For 8 crystals of space group P-31m, the band gaps were calculated with LDA, using GPAW. The results are gathered in the table below. These calculations start from structures that had been relaxed with PBEsol, not with the method used for the values themselves. Unlike the other columns, the mean atomic mass does not come from the calculations but from the formula of each crystal.

| crystal | mean atomic mass (u) | band gap (eV) |
|---|---|---|
| AuPdSn2 | 135 | 0.0 |
| NiAuSn2 | 123 | 0.0 |
| MgPb2Br6 | 102 | 2.0 |
| PbSb2O6 | 61 | 1.9 |
| SnSb2O6 | 51 | 1.0 |
| PbAs2O6 | 50 | 2.1 |
| GeSb2O6 | 46 | 1.5 |
| CaSb2O6 | 42 | 2.8 |

If we compare the mean atomic mass with the band gap, we see a general tendency for a higher mean atomic mass to come with a smaller band gap. MgPb2Br6 and SnSb2O6 are one example that goes against this tendency. MgPb2Br6 has the higher mean atomic mass (102 u against 51 u), but its band gap is larger: 2.0 eV against 1.0 eV.